Films that contain titanium, calculated minimum direct gap and electron affinity

For 8 films that contain titanium, we calculated the minimum direct gap and electron affinity with r2SCAN, using GPAW. The results are collected in the table below. We did not relax the structures with the same method: that step was done with PBEsol.

```
crystal            crystal structure                    film  minimum direct gap (eV)  electron affinity (eV)
TiGe2O6(001)                    C2/c                   5.2 Å                    3.374                   4.571
Li2TiO3(010)                    Immm                   7.9 Å                    3.626                   2.672
TiSnSe4(110)                    Imma                   5.2 Å                    0.839                   5.108
TiC(110)                 zinc blende                  10.0 Å                    0.680                   3.269
HfTiO4(100)                    I-4m2                   5.8 Å                    3.319                   3.875
TiSiO4(001)                     P2/c                   8.9 Å                    2.279                   4.147
TiNiGe(110)                        –  8 Å, Ge at the surface                    0.214                   4.056
Ti3Sn3Se2S10(110)                  –  8 Å, Se at the surface                    0.794                   5.494
```

The electron affinity does not follow the minimum direct gap in any clear way in this set. Ti3Sn3Se2S10(110) has the largest electron affinity in the table, 5.494 eV, and Li2TiO3(010) the smallest, 2.672 eV.